**The minimum direct gap, electron affinity and ionisation energy of films with (11-20) faces as calculated**

I used VASP 6.6.1 with PBE to calculate the minimum direct gap, electron affinity and ionisation energy of 12 films with (11-20) faces. The table collects the results. All calculations start from structures that I relaxed earlier with PBEsol.

| crystal | crystal structure | film | minimum direct gap (eV) | electron affinity (eV) | ionisation energy (eV) |
|---|---|---|---|---|---|
| La2ScAlO6(11-20) | R-3 | 11.1 Å | 3.924 | 2.101 | 5.92 |
| LaOF(11-20) | R-3m | 8.0 Å | 3.675 | 1.117 | 4.76 |
| SiC(11-20) | wurtzite | 10.8 Å, H-capped | 2.784 | 2.259 | 5.04 |
| AlTlSeS(11-20) | R3m | 5.5 Å | 2.276 | 3.299 | 5.40 |
| ZnTe(11-20) | wurtzite | 8.5 Å | 2.161 | 3.158 | 5.32 |
| AlInP2(11-20) | R3m | 4.0 Å | 2.149 | 3.692 | 5.71 |
| GaAlAs2(11-20) | R3m | 4.0 Å | 1.853 | 3.707 | 5.40 |
| AlInAs2(11-20) | R3m | 8.3 Å | 1.350 | 3.981 | 5.16 |
| Pb5SeS4(11-20) | R-3m | 8.4 Å | 1.310 | 3.330 | 4.57 |
| B2PN(11-20) | R3m | 5.8 Å | 1.154 | 4.199 | 5.34 |
| Ge(11-20) | P6_3/mmc | 12.0 Å, H-capped | 0.967 | 3.483 | 4.36 |
| NaBiS2(11-20) | R-3m | 6.0 Å | 0.517 | 3.943 | 4.46 |

Of the crystals listed, La2ScAlO6(11-20) has the largest minimum direct gap (3.924 eV) and NaBiS2(11-20) the smallest minimum direct gap (0.517 eV). In most pairs of crystals, the one with the larger electron affinity has the smaller minimum direct gap. I note AlInAs2(11-20) and Ge(11-20) as one departure from the rule. The electron affinity of AlInAs2(11-20) (3.981 eV) is larger than that of Ge(11-20) (3.483 eV), and still its minimum direct gap, 1.350 eV, is larger than 0.967 eV.